## Calculated values of band gap, effective hole mass, volume per atom and density for crystals of three elements

The table lists 11 crystals of three elements together with their band gap, effective hole mass, volume per atom and density, calculated with LAK in VASP.

\begin{tabular}{lrrrr}
\hline
crystal & band gap (eV) & hole mass (mₑ) & volume per atom (Å³) & density (g/cm³) \\
\hline
TiSi2O6 (C2) & 4.796 & 2.780 & 14.203 & 2.60 \\
Al4SbAs3 (P-43m) & 1.423 & 0.248 & 25.248 & 3.74 \\
Sr4SeS3 (Pm-3m) & 3.072 & 0.574 & 28.963 & 3.77 \\
Ca2ZrO4 (I4/mmm) & 3.781 & 1.438 & 14.665 & 3.81 \\
Al4GaAs5 (Cm) & 1.968 & 0.254 & 23.607 & 3.88 \\
GaAlN2 (P3m1) & 3.649 & 0.737 & 11.144 & 4.65 \\
ZrTiO4 (P2\_1/c) & 2.572 & 2.475 & 11.865 & 4.74 \\
V2WO8 (Cmm2) & 1.366 & 1.887 & 13.138 & 4.75 \\
Sc2TeO2 (I4/mmm) & 0.342 & 0.393 & 16.819 & 4.93 \\
InBN2 (P3m1) & 1.334 & 0.413 & 10.931 & 5.83 \\
CsPt2S3 (R-3m) & 1.522 & 1.392 & 26.694 & 6.42 \\
\hline
\end{tabular}

Crystals with a larger band gap tend to have a lower density. An exception is GaAlN2 compared with Al4SbAs3. Although GaAlN2 has the larger band gap, 3.649 eV against 1.423 eV, its density of 4.65 g/cm³ is higher than the 3.74 g/cm³ of Al4SbAs3. The tendency is also violated by CsPt2S3 relative to V2WO8. With 1.522 eV, the band gap of CsPt2S3 is larger than the 1.366 eV of V2WO8, whereas the density of CsPt2S3 is higher, at 6.42 g/cm³ against 4.75 g/cm³. The density ranges from 2.60 g/cm³ for TiSi2O6 to 6.42 g/cm³ for CsPt2S3.